**Calculated density of states near the Fermi level, surface energy and work function of films with (10-10) faces**

Below are calculated values of the density of states near the Fermi level, surface energy and work function for 8 films with (10-10) faces. The method is PBEsol, and the program is VASP.

| crystal | crystal structure | film | DOS within 0.2 eV of the Fermi level (states/eV per atom) | surface energy (J/m²) | work function (eV) |
|---|---|---|---|---|---|
| Ni(10-10) | hcp | 10.6 Å | 1.91 | 2.3 | 5.08 |
| CoRh(10-10) | NiAs type | 9.1 Å | 1.39 | 2.3 | 4.95 |
| TiNbAlC(10-10) | P-3m1 | 5.3 Å | 0.76 | 2.8 | 4.38 |
| ZrRuAs(10-10) | P-62m | 5.7 Å | 0.74 | 2.3 | 3.78 |
| CoPdSn2(10-10) | P-3m1 | 10.2 Å | 0.70 | 1.3 | 4.25 |
| Ni2Ge(10-10) | P6_3/mmc | 13.8 Å | 0.67 | 1.9 | 4.79 |
| Pb(10-10) | hcp | 12.0 Å | 0.58 | 0.4 | 3.82 |
| Y2CO(10-10) | R-3m | 6.0 Å | 0.47 | 2.2 | 3.45 |

At the top of the range in surface energy stands TiNbAlC(10-10), with 2.8 J/m². At the bottom stands Pb(10-10), with 0.4 J/m². In most cases, a higher surface energy goes with a higher density of states near the Fermi level.

The tendency fails for TiNbAlC(10-10) and Ni(10-10). Of the two, TiNbAlC(10-10) has the higher surface energy, with 2.8 J/m² against 2.3 J/m². But the density of states near the Fermi level of TiNbAlC(10-10) is lower: 0.76 states/eV per atom against 1.91 states/eV per atom. The tendency also fails for Y2CO(10-10) and CoPdSn2(10-10). Of the two, Y2CO(10-10) has the higher surface energy, 2.2 J/m² against 1.3 J/m². Even so, its density of states near the Fermi level of 0.47 states/eV per atom is lower than the value of 0.70 states/eV per atom for CoPdSn2(10-10).